# Calculated shear modulus and lattice parameter a of crystals with the cubic perovskite structure

The following table holds calculated values. It gives the shear modulus and lattice parameter a for 17 crystals with the cubic perovskite structure. The calculations used MACE-MPA-0 in MACE.

```
crystal  shear modulus (GPa)  a (Å)
AlInO3                  76.2  3.734
BaSiO3                 100.8  3.844
MgTiO3                  74.0  3.847
TiGeO3                  59.9  3.890
YTiO3                   81.8  3.898
SrTiO3                 108.3  3.943
KTaO3                  112.1  4.030
SrTaO3                  71.4  4.061
TaPbO3                  60.9  4.094
SrSnO3                  85.5  4.109
NaMnF3                  25.9  4.210
RbVF3                   40.2  4.269
KMnF3                   30.0  4.277
RbMnF3                  30.7  4.331
CsMnF3                  30.9  4.408
SrGeS3                  23.4  4.815
KPbCl3                   8.2  5.704
```

- KTaO3 has the highest shear modulus in the table, at 112.1 GPa. KPbCl3 has the lowest, at 8.2 GPa.
- The table shows a tendency. The lattice parameter a mostly falls as the shear modulus grows.
- SrSnO3 and TiGeO3 form an exception. SrSnO3 has the higher shear modulus of the two, with 85.5 GPa against 59.9 GPa. Its lattice parameter a, however, is larger, with 4.109 Å against 3.890 Å.
- Consider the 10 crystals that contain oxygen. Their shear modulus has a mean of 83.1 GPa. The other crystals have a mean shear modulus of 27.0 GPa.